# Density of states near the Fermi level and work function of films that contain barium

For 7 films that contain barium, the density of states near the Fermi level and work function were calculated with PBEsol in GPAW and are given in the table.

| crystal | crystal structure | film | DOS within 0.2 eV of the Fermi level (states/eV per atom) | work function (eV) |
|---|---|---|---|---|
| Ba2TiNbS6(10-10) | P-3m1 | 11.7 Å | 0.11 | 3.76 |
| BaCu2As2(101) | I4/mmm | 3.9 Å | 0.34 | 4.40 |
| Ba2Ca3Al5Si5(11-20) | – | 10 Å, Ba at the surface | 0.49 | 3.17 |
| Ba2N(10-11) | R-3m | 13.4 Å | 0.58 | 2.09 |
| Ba5Mg3Ag2Ge5(100) | – | 12 Å, Ag at the surface | 0.60 | 2.90 |
| Ba4NaMg7(10-10) | – | 11 Å, Na at the surface | 1.02 | 2.45 |
| Ba3SrCa(100) | – | 11 Å, Ca at the surface | 1.17 | 2.60 |

A work function of 4.40 eV is calculated for BaCu2As2(101), the largest value in the table. The smallest, 2.09 eV, belongs to Ba2N(10-11). Where the work function is larger, the density of states near the Fermi level is usually lower. Ba3SrCa(100) does not follow this tendency. Compared with Ba2N(10-11), it has the larger work function (2.60 eV against 2.09 eV), but the higher density of states near the Fermi level (1.17 states/eV per atom against 0.58 states/eV per atom).